**Shear modulus, bulk modulus, maximum zone-centre phonon frequency without LO shift and longitudinal speed of sound across a set of crystals of three elements**

Calculations with SevenNet-0 in SevenNet provide the shear modulus, bulk modulus, maximum zone-centre phonon frequency without LO shift and longitudinal speed of sound of the 9 crystals of three elements gathered in the table below.

```
crystal           shear modulus (GPa)  bulk modulus (GPa)  max. phonon at Γ, no LO shift (cm⁻¹)  longitudinal speed of sound (km/s)
Zn4Cd3O7 (Imm2)                  28.9               114.2                                   499                                5.08
Zn3Te2Se (I-4m2)                 16.8                46.3                                   191                                3.59
WSiC2 (Cm)                       52.4               253.8                                   743                                6.16
TaCrC2 (R-3m)                    93.2               254.1                                   659                                5.96
ScInN2 (Pmmn)                    80.4               165.3                                   492                                6.54
Sr2SbF (P4/mmm)                  16.3                34.8                                   141                                3.60
HfAu7Pt (Imm2)                   11.9               137.8                                   130                                2.93
YNbO4 (Cmmm)                     56.1               155.9                                   742                                6.85
Nb2GeC (R-3m)                    53.6               185.8                                   525                                5.80
```

Of the crystals listed, WSiC2 has the highest maximum zone-centre phonon frequency without LO shift, 743 cm⁻¹, and HfAu7Pt the lowest, at 130 cm⁻¹. The longitudinal speed of sound and the maximum zone-centre phonon frequency without LO shift tend to go together: where the longitudinal speed of sound is higher, the maximum zone-centre phonon frequency without LO shift is mostly higher as well. A departure from this tendency is seen for ScInN2 and TaCrC2. Of the two, ScInN2 has the higher longitudinal speed of sound, 6.54 km/s compared with 5.96 km/s, whereas its maximum zone-centre phonon frequency without LO shift, 492 cm⁻¹, is lower than the 659 cm⁻¹ of TaCrC2.